### Computed values for films that contain oxygen: net spin moment per atom and ionisation energy

The table summarizes HSE06 results from the unnamed code for the net spin moment per atom and ionisation energy of 8 films that contain oxygen. The crystal structures had been relaxed beforehand with r2SCAN.

| crystal | crystal structure | film | net moment per atom (μB) | ionisation energy (eV) |
|---|---|---|---|---|
| Mg4NiO5(100) | C2/m | 12.8 Å | 0.200 | 4.077 |
| CaVO3(100) | Pnma | 10.6 Å | 0.200 | 4.864 |
| Nb2Cu3O8(010) | P-1 | 4.8 Å | 0.231 | 9.407 |
| Ba3IrO6(010) | C2/m | 12.0 Å | 0.300 | 4.813 |
| VO2(100) | Pnma | 4.6 Å | 0.333 | 7.099 |
| Ba2FeBiO6(110) | Fm-3m | 8.7 Å | 0.367 | 5.763 |
| TaCrO4(110) | I4_1md | 7.0 Å | 0.500 | 8.133 |
| Sr2FeO3(001) | Immm | 12.4 Å | 0.667 | 2.391 |

We find no consistent pattern linking the net spin moment per atom to the ionisation energy in this table.